# Computed minimum direct gaps for a set of crystals that contain rubidium

For 8 crystals that contain rubidium, the minimum direct gaps given below were obtained from RPBE calculations performed with GPAW 26.7.0. Prior to these calculations, the geometries were relaxed with PBEsol. The mean atomic mass listed in the table follows from the composition and requires no calculation.

```
crystal	structure	minimum direct gap (eV)	mean atomic mass (u)
Cs3Rb5O4	Cm	0.690	74.17
RbKSn2O3	R-3m	1.173	58.57
RbLaSn2O6	I-42m	1.675	55.78
Rb8GeSnS8	F-43m	2.290	62.86
RbLiTa2O6	P4/mmm	2.289	55.03
Cs3Rb5O4	R3m	0.747	74.17
RbBr2Cl	P4/mmm	1.758	70.18
Rb2Se3	Cmc2_1	0.953	81.57
```

Of all entries, Rb8GeSnS8 shows the largest minimum direct gap, 2.290 eV, and Cs3Rb5O4 (Cm) the smallest, 0.690 eV. For most of the crystals, a higher mean atomic mass goes together with a smaller minimum direct gap. One departure from the trend involves Rb8GeSnS8 and RbLaSn2O6: Rb8GeSnS8 has the higher mean atomic mass of the two (62.86 u versus 55.78 u) but the larger minimum direct gap (2.290 eV versus 1.675 eV). Another departure concerns RbBr2Cl, whose mean atomic mass of 70.18 u exceeds the 58.57 u of RbKSn2O3, while its minimum direct gap of 1.758 eV is larger than the 1.173 eV obtained for RbKSn2O3.